Computed band gap, effective electron mass and effective hole mass for crystals of space group Cm

For 16 crystals of space group Cm, the table gives the band gap, effective electron mass and effective hole mass. The calculations used r2SCAN as implemented in VASP 6.6.1. Before these calculations, the structures were relaxed with PBEsol. Unlike the other columns, the mean atomic mass comes from the formula, not from the calculations.

| crystal | band gap (eV) | electron mass (mₑ) | hole mass (mₑ) | mean atomic mass (u) |
|---|---|---|---|---|
| YSc3InN5 | 1.121 | 0.39 | 0.6 | 41 |
| Si9Ge | 0.759 | 0.26 | 0.2 | 33 |
| Al4GaSb5 | 1.263 | 0.22 | 0.2 | 79 |
| Al2GaSb2As | 1.096 | 0.20 | 0.2 | 74 |
| Li4SiGeO6 | 4.903 | 0.57 | 2.6 | 19 |
| AlGa2In2As3P2 | 1.129 | 0.08 | 0.2 | 68 |
| CaMg2CdS4 | 3.106 | 0.28 | 1.6 | 41 |
| AlIn2N3 | 0.950 | 0.13 | 0.4 | 50 |
| CsRbK2Se6 | 0.955 | 0.47 | 1.5 | 77 |
| AlGaInAs3 | 1.071 | 0.07 | 0.2 | 73 |
| AlGa2BN4 | 3.240 | 0.32 | 0.7 | 29 |
| Al2GaPN2 | 0.388 | 0.31 | 0.4 | 30 |
| Si4Ge5Sn | 0.528 | 0.25 | 0.1 | 59 |
| NbVWO8 | 1.626 | 0.82 | 2.1 | 41 |
| Al3GaSb3P | 0.802 | 0.13 | 0.2 | 68 |
| Ga2BiN3 | 0.808 | 0.52 | 1.4 | 65 |

In general, a larger effective electron mass goes with a larger effective hole mass, with some exceptions. Si9Ge and AlIn2N3 go against this tendency. The effective electron mass of Si9Ge is larger (0.26 mₑ against 0.13 mₑ), yet its effective hole mass is smaller (0.2 mₑ against 0.4 mₑ). Si4Ge5Sn and AlGa2In2As3P2 are also an exception. Si4Ge5Sn has the larger effective electron mass (0.25 mₑ against 0.08 mₑ), yet its effective hole mass is smaller (0.1 mₑ against 0.2 mₑ). For the 8 crystals that contain aluminium, the mean effective electron mass is 0.18 mₑ, against 0.45 mₑ for the rest. Of all entries, NbVWO8 has the largest effective electron mass (0.82 mₑ). AlGaInAs3 has the smallest (0.07 mₑ).